Crystals that contain scandium: electronic permittivity and band gap

We calculated the electronic permittivity and band gap of 11 crystals that contain scandium with PBEsol, using Quantum ESPRESSO, and collected the results in the table. The crystal structures were relaxed beforehand with another method, PBE. Unlike the other columns, the mean atomic mass comes from the chemical formula, not from the calculations.

| crystal | structure | electronic relative permittivity | mean atomic mass (u) | band gap (eV) |
|---|---|---|---|---|
| ScInN2 | Pmmn | 9.560 | 46.95 | 1.6 |
| ScInN2 | P3m1 | 7.038 | 46.95 | 1.3 |
| Sc2InN3 | P-3m1 | 9.667 | 41.13 | 1.0 |
| YScGaN3 | P3m1 | 9.863 | 40.93 | 0.8 |
| ScGaN2 | P3m1 | 6.695 | 35.67 | 2.0 |
| ScGaN2 | Pmmn | 9.329 | 35.67 | 1.4 |
| Sc2GaN3 | P-3m1 | 9.809 | 33.61 | 0.8 |
| ScN | zinc blende | 6.690 | 29.48 | 2.4 |
| ScAlN2 | P-4m2 | 5.989 | 24.99 | 2.1 |
| ScAlN2 | P3m1 | 5.944 | 24.99 | 3.1 |
| ScBN2 | P3m1 | 7.709 | 20.95 | 2.0 |

Among these crystals, ScAlN2 (P3m1) has the lowest electronic permittivity (5.944) and YScGaN3 the highest (9.863). Crystals with a higher electronic permittivity mostly have a smaller band gap.

One pair that goes against it is ScInN2 (Pmmn) (electronic permittivity 9.560, band gap 1.6 eV) and ScInN2 (P3m1) (electronic permittivity 7.038, band gap 1.3 eV). ScInN2 (Pmmn) has the higher electronic permittivity, yet its band gap is larger. The 4 crystals that contain gallium have a mean electronic permittivity of 8.924, the others one of 7.514.